**Results for crystals of space group P-6m2: maximum zone-centre phonon frequency without LO shift, formation energy and elastic constant C33**

This table contains maximum zone-centre phonon frequency without LO shift, formation energy and elastic constant C33 of 9 crystals of space group P-6m2, computed at the MACE-MPA-0 level with MACE 0.3.16. It is not shown by these calculations whether all of the crystals can be made. Some are known only on paper.

| crystal | max. phonon at Γ, no LO shift (cm⁻¹) | formation energy (eV/atom) | C33 (GPa) |
|---|---|---|---|
| Cr3Fe3Ge2 | 247.35 | −0.011 | 240.9 |
| Pd4PtGe | 212.41 | −0.193 | 286.7 |
| Nb2SeS | 334.40 | −0.781 | 316.3 |
| Ru4SiGe | 309.47 | −0.090 | 359.3 |
| Ga2CuAgO4 | 659.56 | −1.421 | 394.7 |
| VReB4 | 651.99 | −0.379 | 653.5 |
| TaCrMo2N4 | 553.17 | −0.541 | 678.9 |
| VCrMo2N4 | 561.65 | −0.564 | 728.0 |
| NbCrMo2N4 | 583.43 | −0.550 | 774.8 |

In general, the elastic constant C33 is higher where the maximum zone-centre phonon frequency without LO shift is higher. One exception is given by Ga2CuAgO4 and VCrMo2N4, with values of maximum zone-centre phonon frequency without LO shift of 659.56 cm⁻¹ and 561.65 cm⁻¹ and values of elastic constant C33 of 394.7 GPa and 728.0 GPa. Here the crystal with the higher maximum zone-centre phonon frequency without LO shift, Ga2CuAgO4, has the lower elastic constant C33. The 3 crystals that contain molybdenum have a mean elastic constant C33 of 727.2 GPa, against 375.2 GPa for the remaining crystals. Values of elastic constant C33 of 394.7 GPa for Ga2CuAgO4 and 653.5 GPa for VReB4 are found, despite nearly equal values of maximum zone-centre phonon frequency without LO shift of 659.56 cm⁻¹ and 651.99 cm⁻¹. Of the listed crystals, NbCrMo2N4 has the highest elastic constant C33, at 774.8 GPa, and Cr3Fe3Ge2 the lowest, at 240.9 GPa.